For 13 crystals that contain fluorine, we calculated the volume per atom, band gap and maximum atomic spin moment with PBE, using VASP. The results are collected in the table below.

```
crystal           structure  volume per atom (Å³)  band gap (eV)  max. spin moment of an atom (μB)
Li2Cu3F6               C2/m                 12.60           0.00                               0.4
Cs2ZnMoF6             Fm-3m                 23.70           0.00                               1.7
VF2                fluorite                 11.58           0.00                               2.7
CuSnF6                  R-3                 14.48           0.00                               0.8
Na2PrTe2F              Cmmm                 31.81           0.00                               2.0
K2MnAgF6              Fm-3m                 16.22           0.00                               3.8
ZnCo3F8                P2/m                 12.04           0.51                               2.7
Li3CuF6              P2_1/c                 10.04           1.15                               1.1
Cs3FeF6               Fm-3m                 22.26           1.53                               4.2
Al2FeF9               P-3m1                 12.97           1.88                               4.2
CsMnF3     cubic perovskite                 16.87           2.02                               4.6
LiMnF3                 Pccn                 11.84           2.26                               4.6
K2CrTlF6              Fm-3m                 18.76           2.27                               2.8
```

On the whole, the maximum atomic spin moment rises with the band gap. The trend does not hold for Li3CuF6 and K2MnAgF6. Although the band gap of Li3CuF6 is larger (1.15 eV versus 0.00 eV), its maximum atomic spin moment (1.1 μB) is smaller than that of K2MnAgF6 (3.8 μB). Although their band gap is nearly identical, 2.26 eV for LiMnF3 and 2.27 eV for K2CrTlF6, the two differ clearly in maximum atomic spin moment, with 4.6 μB and 2.8 μB. It is worth keeping in mind that PBE usually yields band gaps smaller than the measured ones. Calculations of this kind do not tell us whether all of these crystals can be made, and some of them exist only on paper.